Band gap on the k-point mesh and net spin moment per atom computed for crystals that contain oxygen

The following table gives calculated band gap on the k-point mesh and net spin moment per atom for 7 crystals that contain oxygen. The calculations used r2SCAN and were carried out with VASP. All calculations start from structures previously relaxed with PBE+U. Zero stands for any gap under 0.1 eV.

\begin{tabular}{lrrr}
\hline
crystal & structure & gap on the k-point mesh (eV) & net moment per atom (μB) \\
\hline
Cr9Ag2O19 & C2/m & 0.00 & 0.60 \\
CrSb6P2O16 & C2 & 0.00 & 0.08 \\
Nb2Zn2Cr2O9 & P1 & 0.19 & 0.53 \\
BaV3O8 & P2\_1/m & 1.02 & 0.08 \\
MgZn3Fe8O16 & P-4m2 & 1.04 & 0.00 \\
Sr2Cr2CdO7 & C2/c & 1.28 & 0.33 \\
BaBe2FeO4 & P-62c & 1.92 & 0.50 \\
\hline
\end{tabular}

Within the present data, the band gap on the k-point mesh gives little indication of the net spin moment per atom. The mean band gap on the k-point mesh is 0.37 eV for the 4 crystals that contain chromium and 1.33 eV for the rest of the table.